## Computed defect formation energy and maximum gap near the Fermi level across tellurium vacancies

For 7 tellurium vacancies, the defect formation energy and maximum gap near the Fermi level were calculated in GPAW at the PBE level and are listed below.

| crystal | crystal structure | defect | defect formation energy (eV) | max. gap near the Fermi level (eV) |
|---|---|---|---|---|
| Pt2TeSe3 | – | Te vacancy, sheet, cell of 23 atoms | 1.7 | 0.216 |
| Zn2TeSe | P3m1 | Te vacancy (site 1 of 3), cell of 35 atoms | 2.8 | 0.457 |
| AgBiTeSe | R3m | Te vacancy, cell of 27 atoms | 1.1 | 0.482 |
| Y2MgTe4 | P-6m2 | Te vacancy (4-fold site), cell of 27 atoms | 3.5 | 0.766 |
| Cd5Te3Se2 | Cm | Te vacancy (site 2 of 3), cell of 29 atoms | 2.4 | 0.911 |
| MgZnTe2 | P3m1 | Te vacancy (next to 4 Zn), cell of 31 atoms | 2.8 | 1.014 |
| Sb4Te3S3 | – | Te vacancy (6-fold site), sheet, cell of 19 atoms | 1.1 | 1.039 |

The largest maximum gap near the Fermi level in the table belongs to the Te vacancy in Sb4Te3S3 (1.039 eV), the smallest to the Te vacancy in Pt2TeSe3 (0.216 eV). In this set, knowing the maximum gap near the Fermi level of a crystal says little about its defect formation energy. The 4 crystals that contain selenium have a mean maximum gap near the Fermi level of 0.516 eV. The others average 0.940 eV. Defect energies here are for neutral defects, with atoms exchanged with the pure elements.